## Calculated volume per atom and band gap of crystals that contain nitrogen

Listed below are 9 crystals that contain nitrogen with their volume per atom and band gap. These are calculated values, obtained with WC in Quantum ESPRESSO.

```json
[
  {"crystal": "Y3TiN4 (Cmmm)", "volume per atom (Å³)": 12.912, "band gap (eV)": 0.00},
  {"crystal": "Y3HfN4 (Cmmm)", "volume per atom (Å³)": 13.439, "band gap (eV)": 0.00},
  {"crystal": "Sc2AlInN4 (Cmmm)", "volume per atom (Å³)": 10.870, "band gap (eV)": 0.87},
  {"crystal": "ZrWN (P4/nmm)", "volume per atom (Å³)": 14.261, "band gap (eV)": 0.00},
  {"crystal": "Y3ZrN4 (Cmmm)", "volume per atom (Å³)": 13.571, "band gap (eV)": 0.00},
  {"crystal": "Sc2GaInN4 (Cmmm)", "volume per atom (Å³)": 11.187, "band gap (eV)": 0.53},
  {"crystal": "AlN (rock salt)", "volume per atom (Å³)": 8.336, "band gap (eV)": 4.55},
  {"crystal": "ScInN2 (P4/mmm)", "volume per atom (Å³)": 11.978, "band gap (eV)": 0.49},
  {"crystal": "Si3N4 (I-43d)", "volume per atom (Å³)": 9.660, "band gap (eV)": 3.94}
]
```

Averaged over the 3 crystals that contain yttrium, the band gap is 0.00 eV. For the remaining crystals it is 1.73 eV. Crystals with a larger volume per atom tend, on the whole, to have a smaller band gap.